Using VASP with PBEsol, the volume per atom, density and formation energy of 9 crystals of space group P6_3/mmc were calculated, and they are listed in the following table. The mean atomic mass was not calculated with the method above. It follows from the chemical formula.

| crystal | volume per atom (Å³) | density (g/cm³) | mean atomic mass (u) | formation energy (eV/atom) |
|---|---|---|---|---|
| Rb2S | 31.7 | 3.54 | 67.67 | -0.9664 |
| K2AgAs | 28.1 | 3.86 | 65.25 | -0.2454 |
| MgIn2Pb | 28.0 | 6.84 | 115.29 | 0.0665 |
| Zr2P2S | 20.3 | 4.52 | 55.29 | -0.8716 |
| Mg3Au | 19.8 | 5.64 | 67.47 | -0.4044 |
| HfCuSn | 17.7 | 11.25 | 120.25 | -0.3255 |
| SiGe2 | 17.1 | 5.61 | 57.78 | 0.3438 |
| Zr3C2 | 15.5 | 6.39 | 59.54 | -0.7757 |
| Nb2PN | 13.1 | 7.33 | 57.70 | -1.0566 |

Rb2S has the largest volume per atom in the table, 31.7 Å³, and Nb2PN has the smallest, 13.1 Å³. The volume per atom and the density tend to move in opposite directions: a larger volume per atom usually goes with a lower density. MgIn2Pb and SiGe2 break the pattern. The volume per atom is 28.0 Å³ for MgIn2Pb and 17.1 Å³ for SiGe2, yet the density of MgIn2Pb, 6.84 g/cm³, is higher than the 5.61 g/cm³ of SiGe2. Compared with SiGe2, the crystal MgIn2Pb has more volume per atom but still the higher density. Its average atomic mass of 115.29 u, against 57.78 u for SiGe2, accounts for this.